# Crystals of space group I-4m2 that contain tellurium: volume per atom and density

Here are 10 crystals of space group I-4m2 that contain tellurium with their volume per atom and density. The values were calculated with MACE-MPA-0, using MACE. The mean atomic mass column did not need any calculation, since it comes straight from the chemical formula.

| crystal | mean atomic mass (u) | volume per atom (Å³) | density (g/cm³) |
|---|---|---|---|
| Mg3Te2Se | 68 | 31.676 | 3.56 |
| Mg2HgTe2Se | 97 | 32.918 | 4.90 |
| Zn3Te2S | 81 | 26.563 | 5.04 |
| Cd5TeSe2S2 | 91 | 29.746 | 5.09 |
| Ge4TeSeS2 | 70 | 22.612 | 5.15 |
| ZnCdTeSe | 96 | 29.926 | 5.33 |
| ZnCd2Te3 | 112 | 34.335 | 5.42 |
| ScGeSbTe4 | 107 | 31.062 | 5.73 |
| ZrTeO | 78 | 22.067 | 5.89 |
| InPbBiTe4 | 149 | 36.199 | 6.82 |

The volume per atom ranges from 22.067 Å³ for ZrTeO up to 36.199 Å³ for InPbBiTe4. The mean atomic mass and the volume per atom mostly move together in this table, with a higher mean atomic mass usually meaning a larger volume per atom. An example that does not fit is Zn3Te2S, whose mean atomic mass of 81 u is higher than the 68 u of Mg3Te2Se, while its volume per atom, at 26.563 Å³, is smaller than the 31.676 Å³ of Mg3Te2Se. Among the 3 crystals that contain sulfur, the volume per atom averages 26.307 Å³, while the other crystals average 31.169 Å³.